This table gives calculated values of the change in volume per atom and distance to the site's neighbours for 18 selenium-doped crystals. The calculations used GFN1-xTB as implemented in tblite.

```
crystal	crystal structure	defect	change in volume (%)	mean distance to neighbours (Å)
BAs	zinc blende	Se-doped, cell of 32 atoms	0.1	2.084
Ga4As3P	Amm2	Se-doped, cell of 32 atoms	2.3	2.587
Al5AsP4	R3m	Se-doped, cell of 40 atoms	2.0	2.510
Ti2N	I4_1/amd	Se-doped, cell of 30 atoms	5.2	2.425
TiC	rock salt	Se-doped, cell of 54 atoms	2.5	2.362
Ti2CN	P4/mmm	Se-doped, cell of 32 atoms	5.0	2.350
GaB4P5	Cm	Se-doped, cell of 30 atoms	1.8	2.214
Al2AsP	R3m	Se-doped, cell of 28 atoms	2.9	2.495
InAs	Imm2	Se-doped, +3% biaxial strain in the (110) plane, cell of 32 atoms	-0.3	2.726
TiN	rock salt	Se-doped, cell of 32 atoms	5.6	2.370
BeTe	zinc blende	Se-doped, cell of 32 atoms	-1.2	2.284
AlGa2In2P5	Cm	Se-doped, cell of 30 atoms	1.9	2.546
Al4AsP3	Pm	Se-doped, cell of 32 atoms	2.6	2.518
GaB5As6	Cm	Se-doped, cell of 36 atoms	1.0	2.179
In6AsP5	Cm	Se-doped, cell of 24 atoms	1.8	2.690
BN	wurtzite	Se-doped, cell of 36 atoms	6.4	1.849
B6AsP5	Cm	Se-doped, cell of 24 atoms	2.1	2.111
Al2GaAs2P	Pm	Se-doped, cell of 24 atoms	3.5	2.519
```

In this table, the change in volume per atom and the distance to the site's neighbours show no clear relation to each other. Of the crystals in the table, Se-doped BN has the largest change in volume per atom at 6.4 %, and Se-doped BeTe has the smallest, at -1.2 %. Grouping the table shows a mean change in volume per atom of 5.5 % among the 4 crystals that contain nitrogen and of 1.6 % among the remainder.